# On the volume per atom and band gap of crystals of space group Fm-3m

Using CP2K with PBE+D3(BJ), the volume per atom and band gap were computed for 9 crystals of space group Fm-3m. The table below summarises the results.

```
crystal     volume per atom (Å³)  band gap (eV)
BaSrPb6                    32.49            0.0
Cs2CdHgBr6                 34.88            0.0
In3Bi                      28.35            0.0
TlAg3                      18.92            0.0
Li3Sb                      16.19            0.8
K3Sb                       36.52            0.9
Cs2TlBiBr6                 42.79            1.6
Cs2CdPbBr6                 37.85            1.7
Cs3GaCl6                   35.17            3.6
```

Crystals with a larger volume per atom tended to have a larger band gap as well. One exception was BaSrPb6, whose volume per atom of 32.49 Å³ was larger than the 16.19 Å³ of Li3Sb, while its band gap, 0.0 eV, was smaller than that of Li3Sb, 0.8 eV. Averaged over the 4 crystals that contain caesium, the band gap was 1.7 eV, and over the remaining ones 0.3 eV. With almost the same volume per atom (34.88 Å³ against 35.17 Å³), Cs2CdHgBr6 and Cs3GaCl6 still differed markedly in band gap (0.0 eV against 3.6 eV).